## Table of density, density of states near the Fermi level and volume per atom for crystals that contain barium

For 10 crystals that contain barium, I calculated the density, density of states near the Fermi level and volume per atom with PBE as implemented in VASP 6.6.1. The results are collected in the following table.

```
crystal            structure  density (g/cm³)  DOS within 0.2 eV of the Fermi level (states/eV per atom)  volume per atom (Å³)
BaCd3O4                Pm-3m             6.95                                                      0.143                  16.1
BaSrTiRuO6              P4mm             6.15                                                      0.388                  12.7
Ba2TiPbO6             P4/mmm             7.02                                                      0.045                  14.8
BaPd2P2               P4/mmm             6.50                                                      0.276                  21.0
Ba2SbI                P4/mmm             4.81                                                      0.166                  45.2
BaHfInSi2               Cmmm             6.59                                                      0.394                  24.5
BaLi2                 P6/mmm             2.22                                                      0.736                  37.6
CsBaSb4                   Pm             5.10                                                      0.299                  41.1
BaSnN3      cubic perovskite             6.25                                                      1.202                  15.8
Ba3C                P6_3/mcm             3.64                                                      0.938                  48.3
```

Ba3C has the largest volume per atom in the table, at 48.3 Å³, while the smallest volume per atom, 12.7 Å³, belongs to BaSrTiRuO6. Crystals with a higher density tend to have a smaller volume per atom, although the trend is not without exceptions. The tendency does not hold for BaCd3O4 and BaSrTiRuO6. The density of BaCd3O4 is higher (6.95 g/cm³, against 6.15 g/cm³ for BaSrTiRuO6). Its volume per atom is larger (16.1 Å³, against 12.7 Å³). The atoms of BaCd3O4 are heavier on average than those of BaSrTiRuO6 (67.3 u against 47.0 u). That is why BaCd3O4 is the denser crystal, despite its larger volume per atom. Of the crystals in the table, 3 contain oxygen. Their mean volume per atom is 14.5 Å³, while that of the others is 33.4 Å³.